Data for crystals of four elements: calculated effective hole mass and effective electron mass

The following data cover 16 crystals of four elements. For each, the table gives the effective hole mass and effective electron mass, calculated with PBEsol in GPAW.

\begin{tabular}{lrr}
\hline
crystal & hole mass (mₑ) & electron mass (mₑ) \\
\hline
HfGe4SnO8 (P2/m) & 1.24 & 0.586 \\
ZrHf3Pt4Ge4 (P-43m) & 0.35 & 1.010 \\
SrCaMg4Bi4 (P2/m) & 0.10 & 0.047 \\
TiGe2SnO8 (Cmm2) & 1.51 & 0.931 \\
LiGaSeS (P2/c) & 0.54 & 0.372 \\
Al5SbAs3P (Cm) & 0.35 & 0.322 \\
MgSc4ZnS8 (F-43m) & 0.48 & 0.351 \\
NaPdPSe4 (I4/mcm) & 1.04 & 0.402 \\
Li2ZnSnS4 (Pc) & 0.72 & 0.365 \\
Na2Ga2Te3Se (Fmm2) & 0.47 & 0.226 \\
ZnCd3Se2S2 (Pm) & 0.24 & 0.090 \\
MgZnCd2Te4 (Pmm2) & 0.21 & 0.094 \\
GaTlTeSe (P4/mbm) & 0.43 & 0.393 \\
LiAlCd2Te4 (I-42m) & 0.31 & 0.140 \\
Ga2Tl2SeS3 (Pma2) & 0.55 & 0.314 \\
Ba2TiSnO6 (P4/mmm) & 1.11 & 0.393 \\
\hline
\end{tabular}

As a rule, crystals with a larger effective electron mass also have a larger effective hole mass, though the tendency is not strict. ZrHf3Pt4Ge4 and Li2ZnSnS4 show an exception. The effective electron mass is larger for ZrHf3Pt4Ge4 (1.010 mₑ, against 0.365 mₑ for Li2ZnSnS4), yet the effective hole mass of ZrHf3Pt4Ge4 is smaller: 0.35 mₑ against 0.72 mₑ. The same departure from the tendency also appears for GaTlTeSe and Ga2Tl2SeS3: the effective electron mass of GaTlTeSe is larger (0.393 mₑ versus 0.314 mₑ), but its effective hole mass is smaller, at 0.43 mₑ compared with 0.55 mₑ. The largest effective electron mass in the table belongs to ZrHf3Pt4Ge4 (1.010 mₑ). The smallest effective electron mass belongs to SrCaMg4Bi4 (0.047 mₑ).